Here you will find calculated values of the change in volume per atom and substitution energy for 6 point defects in crystals that contain sodium. The calculations were done with PET-OMat-S in UPET.

```
crystal    crystal structure                                                             defect  change in volume (%)  substitution energy (eV)
Na2Re2AsP               P4mm  Te-doped, +3% biaxial strain in the (001) plane, cell of 24 atoms                 2.128                     1.291
BaNa2S2                P-3m1                                         As-doped, cell of 30 atoms                 1.445                     2.915
Th3Na             Cu3Au type                                          K-doped, cell of 32 atoms                 0.923                     1.170
NaLaTi2O6              I-42m                                         Ca-doped, cell of 40 atoms                 0.306                    -2.573
NaSnSb                P6_3mc                                         Se-doped, cell of 24 atoms                -0.737                    -0.560
Na2Te                   Pnma                                         Se-doped, cell of 24 atoms                -2.129                    -0.291
```

The substitution energy ranges from -2.573 eV for Ca-doped NaLaTi2O6 to 2.915 eV for As-doped BaNa2S2. As a general tendency, the change in volume per atom is larger where the substitution energy is higher. Compare Se-doped Na2Te with Ca-doped NaLaTi2O6. Although Se-doped Na2Te has the higher substitution energy (-0.291 eV, against -2.573 eV for Ca-doped NaLaTi2O6), its change in volume per atom of -2.129 % is smaller than the 0.306 % of Ca-doped NaLaTi2O6. Each defect here is neutral, and its energy is taken relative to the pure elements, with which atoms are exchanged.